Here are 15 films that contain phosphorus. We calculated their minimum direct gap, electron affinity, surface energy and ionisation energy with LDA, using CP2K 2026.2.

\begin{tabular}{lrrrrrr}
\hline
crystal & crystal structure & film & minimum direct gap (eV) & electron affinity (eV) & surface energy (J/m²) & ionisation energy (eV) \\
\hline
YPO4(110) & I4\_1/amd & 4.9 Å & 4.413 & 3.2 & 1.19 & 7.653 \\
In3SbAsP(100) & Imm2 & 4.3 Å & 0.967 & 3.9 & 0.52 & 4.899 \\
Al2PN(11-20) & P3m1 & 8.7 Å & 1.134 & 4.0 & 0.50 & 5.125 \\
AlIn2P3(010) & Cc & 7.0 Å & 1.488 & 4.0 & 0.76 & 5.538 \\
B6AsP2N3(10-10) & P31m & 8.7 Å & 0.624 & 4.2 & 0.14 & 4.690 \\
GaIn2P3(010) & Imm2 & 18.2 Å & 0.946 & 4.3 & 0.84 & 5.204 \\
AlIn2SbP2(010) & Imm2 & 10.7 Å & 0.600 & 4.4 & 0.76 & 4.774 \\
In2AsP(11-20) & P3m1 & 6.3 Å & 1.328 & 4.5 & 0.67 & 5.483 \\
Al3AsP2(100) & Pmn2\_1 & 7.9 Å & 1.565 & 4.5 & 1.03 & 5.724 \\
GaP(110) & zinc blende & 9.6 Å & 1.594 & 4.6 & 1.02 & 5.420 \\
Ga2AsP(11-20) & P3m1 & 5.9 Å & 1.304 & 4.7 & 0.83 & 5.556 \\
AlGaPN(11-20) & R3m & 5.3 Å & 0.722 & 4.8 & 0.97 & 5.404 \\
Al2GaAs2P(010) & Imm2 & 5.9 Å & 0.638 & 5.0 & 1.02 & 5.351 \\
Ga3As2P(010) & Imm2 & 5.9 Å & 0.768 & 5.0 & 0.87 & 5.204 \\
BP(110) & zinc blende & 19.2 Å & 1.358 & 5.3 & 2.41 & 5.633 \\
\hline
\end{tabular}

Now compare the ionisation energy with the surface energy. A higher ionisation energy mostly comes with a higher surface energy. Here's an exception. The ionisation energy of In2AsP(11-20), 5.483 eV, is higher than the 5.204 eV of Ga3As2P(010). Even so, the surface energy of In2AsP(11-20) is lower: 0.67 J/m², where Ga3As2P(010) has 0.87 J/m². Same thing with Ga2AsP(11-20) and Al2GaAs2P(010). Look at ionisation energy first. Ga2AsP(11-20) is at 5.556 eV and Al2GaAs2P(010) is at 5.351 eV, so Ga2AsP(11-20) has the higher ionisation energy. Now surface energy. Ga2AsP(11-20) is at 0.83 J/m² and Al2GaAs2P(010) is at 1.02 J/m². So the surface energy of Ga2AsP(11-20) is lower. For the surface energy, the two ends are BP(110) at 2.41 J/m² and B6AsP2N3(10-10) at 0.14 J/m².